# Table of lattice parameter b, band gap and lattice parameter a for crystals of space group C222 that contain silicon

Below are 8 crystals of space group C222 that contain silicon. Their lattice parameter b, band gap and lattice parameter a were computed at the PBE level with the unnamed plane-wave code.

\begin{tabular}{lrrr}
\hline
crystal & b (Å) & band gap (eV) & a (Å) \\
\hline
ZrHfSi2O8 & 9.90 & 3.618 & 5.307 \\
Si2SnO6 & 9.61 & 3.201 & 5.239 \\
Cr2MoSi6 & 7.76 & 0.235 & 4.505 \\
TiMo2Si6 & 8.10 & 0.000 & 4.703 \\
Zr2CoNi2RuSi4 & 9.87 & 0.000 & 5.366 \\
Ta2NbSi2Ge4 & 8.56 & 0.000 & 4.944 \\
TiTa2NbSi8 & 8.39 & 0.000 & 4.807 \\
Zr2Ni2PtRuSi4 & 10.08 & 0.000 & 5.429 \\
\hline
\end{tabular}

Compare any two crystals in the table. In most cases, the one with the larger lattice parameter a also has the larger lattice parameter b. An example against the trend is Zr2CoNi2RuSi4 compared with ZrHfSi2O8. With 5.366 Å against 5.307 Å, Zr2CoNi2RuSi4 has the larger lattice parameter a. Its lattice parameter b, however, is smaller: 9.87 Å against 9.90 Å. Of all the crystals, Zr2Ni2PtRuSi4 has the largest lattice parameter a, with 5.429 Å. At the other end stands Cr2MoSi6, with 4.505 Å. Of the crystals in the table, 3 contain zirconium. Their average lattice parameter a is 5.367 Å. For the remaining crystals the average is 4.840 Å.